Table of change in volume per atom and distance to the site's neighbours: niobium-doped crystals

The change in volume per atom and distance to the site's neighbours of 8 niobium-doped crystals were computed in MACE 0.3.16 at the MACE-MPA-0 level and are listed here.

```
crystal,crystal structure,defect,change in volume (%),mean distance to neighbours (Å)
Ta3AlC2,P6_3/mmc,"Nb-doped, cell of 48 atoms",0.215,2.240
Ta2O5,Cmmm,"Nb-doped, cell of 28 atoms",0.232,2.025
BaTiO3,Pmm2,"Nb-doped, −3% biaxial strain in the (100) plane, cell of 40 atoms",0.824,2.009
WMoO6,P4mm,"Nb-doped, cell of 32 atoms",0.961,1.964
Hf2Mo2C3,R3m,"Nb-doped, cell of 28 atoms",1.000,2.179
V5Mo,P-3m1,"Nb-doped, cell of 36 atoms",1.263,2.661
V3Si,Pm-3n,"Nb-doped, cell of 32 atoms",1.762,2.779
GeO2,C2/m,"Nb-doped, cell of 36 atoms",2.884,1.956
```

The distance to the site's neighbours ranges from 1.956 Å for Nb-doped GeO2 to 2.779 Å for Nb-doped V3Si. No clear link between the distance to the site's neighbours and the change in volume per atom appears in these data. A mean distance to the site's neighbours of 1.988 Å holds for the 4 crystals that contain oxygen. The remaining ones average 2.465 Å.